This covers 7 crystals of space group I4mm that contain arsenic. For each one the table gives formation energy, transverse speed of sound and Young's modulus, calculated with MACE-MPA-0 in MACE 0.3.16.

```
crystal	formation energy (eV/atom)	transverse speed of sound (km/s)	Young's modulus (GPa)
Ca4AsPO	-1.73	3.6	93.0
Ca4SbAs	-0.89	2.8	62.6
CaRu2AsP	-0.80	2.7	128.4
Ca4BiAs	-0.82	2.5	57.9
ScGaInAs3	-0.43	2.4	78.4
SrPd2AsP	-0.79	2.0	78.8
Sr4Pd8BiSbAs4P2	-0.74	1.7	58.1
```

If you sort by formation energy, the transverse speed of sound mostly drops as you go. A higher formation energy tends to mean a lower transverse speed of sound. CaRu2AsP and Ca4BiAs go against this. CaRu2AsP has the higher formation energy of the two (−0.80 eV/atom against −0.82 eV/atom), but its transverse speed of sound is higher: 2.7 km/s against 2.5 km/s. The mean formation energy is −1.06 eV/atom for the 4 crystals that contain calcium. For all others it is −0.65 eV/atom. Of all these crystals, ScGaInAs3 has the highest formation energy and Ca4AsPO the lowest. The values are −0.43 eV/atom and −1.73 eV/atom.